Table: volume per atom and bulk modulus for crystals that contain titanium

Below are calculated volume per atom and bulk modulus for 20 crystals that contain titanium. The method throughout is LDA, and the code is CP2K.

```json
[
  {"crystal": "Rb4TiSe4 (P-43m)", "volume per atom (Å³)": 33.4, "bulk modulus (GPa)": 20.14},
  {"crystal": "TiSnSe4 (P3m1)", "volume per atom (Å³)": 22.8, "bulk modulus (GPa)": 36.04},
  {"crystal": "ZrTiSe2S2 (P-3m1)", "volume per atom (Å³)": 20.5, "bulk modulus (GPa)": 42.99},
  {"crystal": "Ti2Se3S (P3m1)", "volume per atom (Å³)": 19.4, "bulk modulus (GPa)": 46.85},
  {"crystal": "TiS3 (P2_1/m)", "volume per atom (Å³)": 17.2, "bulk modulus (GPa)": 49.00},
  {"crystal": "ZrTiS6 (Pm)", "volume per atom (Å³)": 18.4, "bulk modulus (GPa)": 49.28},
  {"crystal": "TiMoS4 (P-6m2)", "volume per atom (Å³)": 17.2, "bulk modulus (GPa)": 63.73},
  {"crystal": "TiMoS4 (Cm)", "volume per atom (Å³)": 16.9, "bulk modulus (GPa)": 67.67},
  {"crystal": "Ti2SiGe (Pmma)", "volume per atom (Å³)": 16.5, "bulk modulus (GPa)": 124.57},
  {"crystal": "Ti3Hg (Cu3Au type)", "volume per atom (Å³)": 16.5, "bulk modulus (GPa)": 139.93},
  {"crystal": "TiCd2SnO6 (R3)", "volume per atom (Å³)": 12.1, "bulk modulus (GPa)": 162.37},
  {"crystal": "MgTiO3 (R-3)", "volume per atom (Å³)": 10.0, "bulk modulus (GPa)": 184.79},
  {"crystal": "TiC (zinc blende)", "volume per atom (Å³)": 12.5, "bulk modulus (GPa)": 188.42},
  {"crystal": "TiAl3N4 (P-43m)", "volume per atom (Å³)": 10.6, "bulk modulus (GPa)": 200.72},
  {"crystal": "PbTiO3 (cubic perovskite)", "volume per atom (Å³)": 11.7, "bulk modulus (GPa)": 207.12},
  {"crystal": "Ti2CO (R-3m)", "volume per atom (Å³)": 9.5, "bulk modulus (GPa)": 266.00},
  {"crystal": "TiSiO4 (Cmmm)", "volume per atom (Å³)": 8.9, "bulk modulus (GPa)": 275.18},
  {"crystal": "TiC (rock salt)", "volume per atom (Å³)": 9.6, "bulk modulus (GPa)": 291.14},
  {"crystal": "Ti4C3N (Pm-3m)", "volume per atom (Å³)": 9.5, "bulk modulus (GPa)": 301.04},
  {"crystal": "TiN (rock salt)", "volume per atom (Å³)": 9.1, "bulk modulus (GPa)": 325.43}
]
```

Of all the entries, TiN has the highest bulk modulus, at 325.43 GPa, and Rb4TiSe4 has the lowest, at 20.14 GPa. Where the volume per atom is larger, the bulk modulus is usually lower. For PbTiO3 and MgTiO3 the rule breaks down. The volume per atom is 11.7 Å³ for PbTiO3 and 10.0 Å³ for MgTiO3, while the bulk modulus is 207.12 GPa for PbTiO3 and 184.79 GPa for MgTiO3, so the bulk modulus of PbTiO3 is higher.